Computed formation energy and density of crystals that contain calcium

Each row is one of 8 crystals that contain calcium. The columns hold formation energy and density. The values come from PBE calculations run in Quantum ESPRESSO 7.5.

| crystal | structure | formation energy (eV/atom) | density (g/cm³) |
|---|---|---|---|
| K2Ba3Ca3 | R3m | 0.135 | 2.25 |
| Ca3VAs2C | P-6m2 | -0.298 | 3.51 |
| Ca2ZnGe | Fmmm | -0.436 | 3.81 |
| CaYGaO4 | I4mm | -2.682 | 5.08 |
| Ca2TiMoO6 | Fm-3m | -2.699 | 4.41 |
| SrCaHfAlO6 | F-43m | -2.913 | 5.78 |
| SrCaZrTiO6 | P4_2/m | -3.191 | 4.70 |
| Ba2CaZr3O9 | Amm2 | -3.241 | 5.44 |

A higher density tends to go with a lower formation energy. CaYGaO4 and Ca2TiMoO6 are one exception to this. The density of CaYGaO4 is higher (5.08 g/cm³ against 4.41 g/cm³). Its formation energy is higher (-2.682 eV/atom against -2.699 eV/atom). The mean formation energy is -2.945 eV/atom for the 5 crystals that contain oxygen. For the remaining crystals it is -0.200 eV/atom. The formation energy ranges from -3.241 eV/atom for Ba2CaZr3O9 to 0.135 eV/atom for K2Ba3Ca3.

Expect small errors from PBE. Volumes come out slightly large, and densities slightly low.